We calculated the Fermi velocity and lattice parameter a for 9 crystals of the NiAs type using PW91 in Quantum ESPRESSO 7.5, and the results are gathered in the table.

```json
[
  {"crystal": "AlCu", "mean Fermi velocity (×10⁵ m/s)": 9.5, "a (Å)": 3.8465},
  {"crystal": "NbP", "mean Fermi velocity (×10⁵ m/s)": 3.5, "a (Å)": 3.4403},
  {"crystal": "NbS", "mean Fermi velocity (×10⁵ m/s)": 2.8, "a (Å)": 3.3250},
  {"crystal": "NbC", "mean Fermi velocity (×10⁵ m/s)": 4.2, "a (Å)": 3.1180},
  {"crystal": "NbN", "mean Fermi velocity (×10⁵ m/s)": 4.5, "a (Å)": 2.9832},
  {"crystal": "CuBi", "mean Fermi velocity (×10⁵ m/s)": 8.6, "a (Å)": 4.4162},
  {"crystal": "CuSn", "mean Fermi velocity (×10⁵ m/s)": 11.0, "a (Å)": 4.1962},
  {"crystal": "NbCu", "mean Fermi velocity (×10⁵ m/s)": 2.6, "a (Å)": 4.0303},
  {"crystal": "BAs", "mean Fermi velocity (×10⁵ m/s)": 11.0, "a (Å)": 3.2724}
]
```

The lattice parameter a spans a range from 2.9832 Å for NbN up to 4.4162 Å for CuBi, which mark the smallest and largest values in the set. Knowing the Fermi velocity of a crystal here tells you little about its lattice parameter a, because the two do not track each other in any clear way. Among these crystals, 4 contain copper. Their mean lattice parameter a is 4.1223 Å, while the rest have a mean lattice parameter a of 3.2278 Å.